### Crystals that contain niobium: volume per atom and density

This table contains calculated values of the volume per atom and density for 8 crystals that contain niobium. The calculations were made with CHGNet 0.3.0 in the chgnet package. The mean atomic mass column follows directly from the formula, not from the calculations.

| crystal | structure | volume per atom (Å³) | mean atomic mass (u) | density (g/cm³) |
|---|---|---|---|---|
| NbAs | NiAs type | 18.1 | 83.91 | 7.70 |
| Nb2AsP | Imm2 | 17.0 | 72.93 | 7.14 |
| NbInO3 | R32 | 15.2 | 51.14 | 5.59 |
| SrCaNbFeO6 | F-43m | 12.8 | 37.24 | 4.83 |
| NbNi3 | I4/mmm | 12.4 | 67.25 | 8.98 |
| Nb5C6 | P6_3/mcm | 12.4 | 48.78 | 6.56 |
| ZrTiNbN3 | Imm2 | 10.9 | 45.67 | 6.93 |
| TiNbN2 | P4/mmm | 10.3 | 42.20 | 6.79 |

The mean atomic mass mostly increases along with the density. ZrTiNbN3 does not follow this tendency. Compared with NbInO3, it has the higher density (6.93 g/cm³ against 5.59 g/cm³), but the lower mean atomic mass (45.67 u against 51.14 u). For NbInO3, heavier atoms are combined with a lower density than for ZrTiNbN3. The explanation lies in the volume per atom, which is 15.2 Å³ for NbInO3 and only 10.9 Å³ for ZrTiNbN3. NbNi3 has the highest density of the table, 8.98 g/cm³, and SrCaNbFeO6 the lowest, 4.83 g/cm³.